# Calculated minimum direct gap and electron affinity for films that contain copper

The table lists minimum direct gap and electron affinity for 7 films that contain copper, all calculated with PBE in SIESTA 5.4.2.

| crystal | crystal structure | film | minimum direct gap (eV) | electron affinity (eV) |
|---|---|---|---|---|
| GaCuS2(110) | I-42d | 3.8 Å | 2.42 | 3.421 |
| LaCuO2(11-20) | R-3m | 7.6 Å | 2.38 | 1.276 |
| LaAlCu2O4(11-20) | – | 8 Å, Al at the surface | 2.14 | 3.297 |
| CuAuI2(11-20) | P3m1 | 6.7 Å | 1.71 | 3.471 |
| ScCuTe2(11-20) | P3m1 | 6.3 Å | 0.61 | 4.306 |
| GaCuSeS(11-20) | P3m1 | 7.9 Å | 0.61 | 4.326 |
| InCuSeS(11-20) | R3m | 6.0 Å | 0.39 | 4.473 |

The largest electron affinity in the table belongs to InCuSeS(11-20) (4.473 eV), the smallest electron affinity to LaCuO2(11-20) (1.276 eV). There is a general tendency for a larger electron affinity to come with a smaller minimum direct gap. Not every pair follows the tendency. The electron affinity of GaCuS2(110) is larger than that of LaCuO2(11-20) (3.421 eV versus 1.276 eV), while its minimum direct gap of 2.42 eV is larger than the 2.38 eV of LaCuO2(11-20).